For 11 crystals that contain nickel, the volume per atom and density were calculated with EAM, using LAMMPS, and the results are collected in the table. The column of mean atomic mass comes from the formula, not from the calculations.

| crystal | mean atomic mass (u) | volume per atom (Å³) | density (g/cm³) |
|---|---|---|---|
| NiAu (CsCl type) | 128 | 13.911 | 15.3 |
| Fe3Ni4Pd3Pt2 (P2/m) | 93 | 12.627 | 12.2 |
| FeCo3Ni3Pt (C2/m) | 75 | 11.225 | 11.2 |
| FeNiCu5Pt (Amm2) | 78 | 11.684 | 11.1 |
| Co3Ni3WMo (P3m1) | 79 | 12.127 | 10.8 |
| FeNiPd (Imm2) | 74 | 12.628 | 9.7 |
| Ni5Pd (C2/m) | 67 | 11.662 | 9.5 |
| NiCu2Ag (P4/mmm) | 73 | 13.327 | 9.1 |
| Co2Ni3Cu2 (Cm) | 60 | 11.218 | 8.9 |
| FeNi6 (C2/m) | 58 | 10.986 | 8.8 |
| Fe4Ni (Fmmm) | 56 | 11.458 | 8.2 |

Crystals with a higher mean atomic mass tend to have a larger volume per atom as well. Compare FeNiCu5Pt with NiCu2Ag: although FeNiCu5Pt has the higher mean atomic mass, 78 u as opposed to 73 u, its volume per atom (11.684 Å³) is smaller than that of NiCu2Ag (13.327 Å³). Another case of this kind involves FeCo3Ni3Pt and Ni5Pd. Although FeCo3Ni3Pt has the higher mean atomic mass of the two, 75 u compared with 67 u, its volume per atom of 11.225 Å³ is smaller than the value of 11.662 Å³ found for Ni5Pd. No crystal here exceeds NiAu in volume per atom, which reaches 13.911 Å³, and none falls below FeNi6, which comes to 10.986 Å³.